# A table of mean nearest-neighbour distance and ionisation energy for films with (010) faces

The table lists mean nearest-neighbour distance and ionisation energy for 20 films with (010) faces. All values were obtained from PBE calculations in the unnamed code.

| crystal | crystal structure | film | mean nearest-neighbour distance (Å) | ionisation energy (eV) |
|---|---|---|---|---|
| K2NaAlAs2(010) | Ibam | 7.6 Å | 2.872 | 1.99 |
| SnPbTe2(010) | C2/m | 11.5 Å | 3.103 | 4.35 |
| SrLiSbS3(010) | P2_1/c | 12.4 Å | 2.486 | 4.84 |
| AlGaInAs3(010) | Imm2 | 6.2 Å | 2.520 | 5.00 |
| In5As2P3(010) | Cm | 8.6 Å | 2.578 | 5.10 |
| AlTlAsP(010) | Pm | 6.2 Å | 2.459 | 5.12 |
| ZnCdHgTe3(010) | Imm2 | 4.6 Å | 2.702 | 5.22 |
| Al6SbAs3P2(010) | Cm | 6.1 Å | 2.401 | 5.30 |
| GaInAsP(010) | Cm | 6.2 Å | 2.461 | 5.34 |
| Al6As5P(010) | Cm | 12.1 Å | 2.428 | 5.37 |
| Ga3InN4(010) | Cm | 5.0 Å | 1.927 | 5.41 |
| MgGeP2(010) | Pna2_1 | 4.1 Å | 2.303 | 5.72 |
| LiInSe2(010) | Pna2_1 | 8.6 Å | 2.538 | 6.02 |
| MgZn2O3(010) | Cmc2_1 | 17.0 Å | 1.956 | 6.22 |
| TaNbO5(010) | P2_1/m | 9.6 Å | 1.876 | 6.22 |
| ScTaO4(010) | C2/c | 16.2 Å | 1.941 | 6.63 |
| TaVO5(010) | P2_1/m | 7.5 Å | 1.766 | 6.68 |
| ZrO2(010) | – | 10 Å, O at the surface | 2.070 | 7.01 |
| Na3ScCl6(010) | P2_1/c | 14.4 Å | 2.558 | 7.11 |
| HfTiO4(010) | P2/c | 11.2 Å | 1.892 | 7.66 |

Mean nearest-neighbour distances range from 1.766 Å for TaVO5(010) to 3.103 Å for SnPbTe2(010). Where the mean nearest-neighbour distance is larger, the ionisation energy is usually lower. Compared with Ga3InN4(010), Na3ScCl6(010) has a larger mean nearest-neighbour distance (2.558 Å versus 1.927 Å) and yet a higher ionisation energy (7.11 eV versus 5.41 eV).